Volume per atom and density of states near the Fermi level of crystals that contain sulfur

Below are the volume per atom and density of states near the Fermi level of 7 crystals that contain sulfur. They were calculated with LDA. The program was CP2K 2026.2. Mean atomic mass comes directly from the formula. The calculations do not produce it.

```
crystal           volume per atom (Å³)  mean atomic mass (u)  DOS within 0.2 eV of the Fermi level (states/eV per atom)
LaS (rock salt)                   24.2                  85.5                                                      0.461
CaMoS2Cl (I-4m2)                  22.8                  47.1                                                      0.563
ZnGePbS4 (R3m)                    22.0                  67.6                                                      0.322
Zn2SeS (Amm2)                     18.9                  60.4                                                      0.176
TiMoSeS (P3m1)                    14.9                  63.7                                                      0.664
V3S2 (R32)                        13.6                  43.4                                                      1.122
NiS (R3m)                         12.8                  45.4                                                      0.456
```

Among these crystals, the volume per atom is largest for LaS (24.2 Å³). It is smallest for NiS (12.8 Å³). Crystals with a larger volume per atom mostly have a higher mean atomic mass as well. CaMoS2Cl and TiMoSeS go against this tendency. The volume per atom of CaMoS2Cl is larger, at 22.8 Å³ against 14.9 Å³. Yet its mean atomic mass is lower, at 47.1 u against 63.7 u. Volumes from LDA tend to be slightly smaller than measured ones. As a result, the densities come out slightly too high.